### Crystals of space group P3m1 that contain carbon and their computed lattice parameter a, band gap and density

This table covers 15 crystals of space group P3m1 that contain carbon. The columns give lattice parameter a, band gap and density, calculated with r2SCAN+D3(BJ) using VASP.

```
crystal    a (Å)  band gap (eV)  density (g/cm³)
GePb2C     4.064          0.000             8.39
GeSn2C     3.903          0.000             6.14
Ge11C      3.900          0.000             5.36
Si5Ge4C3   3.640          0.000             3.85
Ge3C       3.615          0.000             5.60
Si2GeC     3.433          0.000             3.90
Ge2PbC3    3.392          0.000             7.44
TaNbSb2C4  3.379          0.000             6.39
Si2PbC3    3.283          0.594             6.49
Si2SnC3    3.238          0.995             4.83
Si4PbC5    3.191          0.146             5.39
SiGe2C3    3.177          0.908             4.98
Si4SnC5    3.167          0.901             4.27
GeSiC2     3.146          2.622             4.67
Si2GeC3    3.126          1.621             4.22
```

- Crystals with a larger lattice parameter a mostly have a smaller band gap.
- Si2SnC3 and Si4SnC5 go against the tendency. The lattice parameter a is larger for Si2SnC3, at 3.238 Å against 3.167 Å. Its band gap is still larger, at 0.995 eV against 0.901 eV.
- Averaged over the 9 crystals that contain silicon, the lattice parameter a is 3.267 Å. The remaining crystals give 3.709 Å.